**A comparison of surface energy, band gap and work function across films with (010) faces**

The surface energy, band gap and work function of 18 films with (010) faces are given in the table below. None of these values is measured: each was calculated with PBEsol in Quantum ESPRESSO 7.5.

| crystal | crystal structure | film | surface energy (J/m²) | band gap (eV) | work function (eV) |
|---|---|---|---|---|---|
| Nb3CN2(010) | Amm2 | 4.6 Å | 3.44 | 0.0 | 4.23 |
| RhIr3(010) | C2/m | 5.4 Å | 3.36 | 0.0 | 5.01 |
| TiTaMo2(010) | Imm2 | 4.4 Å | 2.73 | 0.0 | 4.50 |
| ZrHfPdPtSi2(010) | Pmc2_1 | 22.6 Å | 2.53 | 0.0 | 3.68 |
| CoNiSiGe(010) | Pmc2_1 | 17.3 Å | 2.39 | 0.0 | 4.45 |
| HfTa3(010) | Cmmm | 4.7 Å | 2.33 | 0.0 | 4.58 |
| Ni2SiGe(010) | Pmc2_1 | 5.7 Å | 2.23 | 0.0 | 4.43 |
| WSiGe(010) | Cm | 9.2 Å | 2.20 | 0.0 | 4.47 |
| Zr2Hf3C5(010) | Immm | 6.9 Å | 1.93 | 0.0 | 3.97 |
| HfTiGe2(010) | Amm2 | 5.7 Å | 1.80 | 0.0 | 4.11 |
| NiPdSi2(010) | P2_1/m | 3.4 Å | 1.79 | 0.0 | 4.62 |
| ZrNi(010) | Cmcm | 19.7 Å | 1.77 | 0.0 | 3.66 |
| ZrTiC2(010) | Pmmn | 9.0 Å | 1.74 | 0.0 | 4.19 |
| TiNbSi2(010) | Cmmm | 6.7 Å | 1.51 | 0.0 | 3.94 |
| ZrP2(010) | Pnma | 5.2 Å | 1.46 | 0.0 | 4.20 |
| RuGeO4(010) | Cmmm | 12.7 Å | 1.40 | 0.0 | 6.22 |
| Si6Ge3C(010) | Cm | 5.6 Å | 1.30 | 0.0 | 4.87 |
| SiGeAs2O(010) | Cc | 9.5 Å | 0.57 | 0.0 | 5.12 |

The surface energy and the work function do not appear to be related in any obvious way here.